# Crystals that contain silicon, with minimum direct gaps

Given below are minimum direct gaps of 15 crystals that contain silicon, as calculated with r2SCAN using GPAW 26.7.0. The geometries used here come from an earlier relaxation with PBE. Mean atomic masses are taken from the formulas, not from the calculations.

```
crystal    structure  minimum direct gap (eV)  mean atomic mass (u)
Ru2SiGe         P2_1                    0.337                    76
SiGe5           Imm2                    0.522                    65
RuSi           P2_13                    0.381                    65
SiSe2          I-42d                    2.881                    62
MgSiAs2        I-42d                    1.571                    51
SiGe            Pmm2                    0.785                    50
SnSiO4            P2                    3.293                    35
ZrSiN2O           Cc                    3.755                    33
Si11Ge            Cm                    1.267                    32
YNbSi2O8       I-4m2                    3.079                    30
Ca2TiSiO6     P4/mmm                    2.681                    25
MgSc2SiO6      P-6m2                    2.606                    24
TiSiO4            P2                    4.336                    23
SiO2          P3_221                    6.686                    20
SiCO4           Cmmm                    2.495                    17
```

The minimum direct gap ranges from 0.337 eV for Ru2SiGe to 6.686 eV for SiO2. A tendency is seen: as the minimum direct gap rises, the mean atomic mass mostly falls. Compare ZrSiN2O (minimum direct gap 3.755 eV, mean atomic mass 33 u) with SiCO4 (minimum direct gap 2.495 eV, mean atomic mass 17 u). ZrSiN2O has the larger minimum direct gap, yet the higher mean atomic mass.

It is not shown by calculations of this kind that all these crystals can be made. Some have only been described on paper.